Computed minimum direct gaps of crystals of space group R3m

Below are 13 crystals of space group R3m with their minimum direct gaps. The values were calculated with SCAN, using VASP. The geometries come from a prior relaxation with r2SCAN. The mean atomic mass column comes from the formula, not from the calculations.

| crystal | mean atomic mass (u) | minimum direct gap (eV) |
|---|---|---|
| ZnAlSbS | 61.55 | 0.15 |
| GaInAsP | 72.61 | 0.16 |
| Ga3In2As4P | 76.95 | 0.17 |
| ZnCdO2 | 52.45 | 0.28 |
| In2AsP | 83.88 | 0.32 |
| Zn2TeS | 72.60 | 0.67 |
| AlIn4As2P3 | 72.90 | 0.69 |
| AlGa3TlP5 | 59.54 | 0.84 |
| ZrSiC2 | 35.83 | 1.30 |
| Al2GaIn2P5 | 50.82 | 1.44 |
| ZrGeC2 | 46.97 | 1.47 |
| ScGe3H3O6 | 27.84 | 2.56 |
| Al2O3 | 20.39 | 5.02 |

In most cases, the crystal with the larger minimum direct gap has the lower mean atomic mass. Compare In2AsP with ZnAlSbS: minimum direct gap 0.32 eV against 0.15 eV, mean atomic mass 83.88 u against 61.55 u. The minimum direct gap of In2AsP is larger, and still its mean atomic mass is higher. AlIn4As2P3 and ZnCdO2 do not fit the tendency either. With 0.69 eV, the minimum direct gap of AlIn4As2P3 is larger than the 0.28 eV of ZnCdO2, but the mean atomic mass of AlIn4As2P3 is higher, at 72.90 u against 52.45 u.